Calculated minimum direct gaps of crystals that contain carbon

In the table that follows, 6 crystals that contain carbon are listed together with their minimum direct gaps. These values were not measured but calculated, with RPBE in ABINIT. The calculations started from structures that had already been relaxed with PBEsol. The column with the mean atomic mass did not come from the calculations but from the formulas.

| crystal | minimum direct gap (eV) | mean atomic mass (u) |
|---|---|---|
| SnC (zinc blende) | 0.78 | 65.36 |
| SiSnC2 (P3m1) | 1.83 | 42.70 |
| TiC (zinc blende) | 0.45 | 29.94 |
| SiC (zinc blende) | 4.58 | 20.05 |
| SiC (P3m1) | 2.92 | 20.05 |
| SiC (R3m) | 2.98 | 20.05 |

The minimum direct gap ranged from 0.45 eV for TiC to 4.58 eV for SiC (zinc blende). As a tendency, the mean atomic mass decreased across the table as the minimum direct gap increased. An exception was found in SnC and TiC. Although the minimum direct gap was larger for SnC (0.78 eV) than for TiC (0.45 eV), the mean atomic mass of SnC was higher: 65.36 u against 29.94 u.